**Crystals of space group P31m that contain sulfur and their density and lattice parameter a**

This table contains 15 crystals of space group P31m that contain sulfur. Their density and lattice parameter a were computed with PET-OMat-S in UPET 0.3.1.

| crystal | density (g/cm³) | a (Å) |
|---|---|---|
| Zn3Si2GeC3S3 | 4.309 | 5.816 |
| Mg2Zn3SnSe3S3 | 3.888 | 6.976 |
| Cd5HgSeS5 | 5.153 | 7.350 |
| Cd3SeS2 | 4.856 | 7.392 |
| MgCd5SeS5 | 4.355 | 7.288 |
| Mg5ZnS6 | 2.321 | 6.965 |
| Cd12TeSe2S9 | 4.834 | 7.397 |
| Pb3SeS2 | 6.141 | 8.813 |
| Zn3SiGe2C3S3 | 4.589 | 5.891 |
| Zn3Hg3TeSe3S2 | 6.349 | 7.300 |
| Cd6TeSe2S3 | 5.046 | 7.522 |
| Hg3SeS2 | 7.296 | 7.460 |
| Zn3SeS2 | 4.404 | 6.784 |
| Ca2Mg2CdCuS6 | 3.120 | 6.516 |
| Pb6Te3SeS2 | 6.112 | 9.205 |

As a rule, crystals whose density is higher also have a larger lattice parameter a. The tendency is not followed by Zn3SiGe2C3S3 and Mg2Zn3SnSe3S3. Although the density of Zn3SiGe2C3S3 is higher (4.589 g/cm³ against 3.888 g/cm³), its lattice parameter a is smaller than that of Mg2Zn3SnSe3S3 (5.891 Å against 6.976 Å).

In the series Zn3SeS2 6.784 Å, Cd3SeS2 7.392 Å, Hg3SeS2 7.460 Å, one element is replaced by the next one down its group, and the lattice parameter a rises at each step. For the 11 crystals that contain selenium, the mean lattice parameter a amounts to 7.590 Å. For all others it is 6.297 Å. Values of lattice parameter a extend from 5.816 Å, calculated for Zn3Si2GeC3S3, up to 9.205 Å, calculated for Pb6Te3SeS2.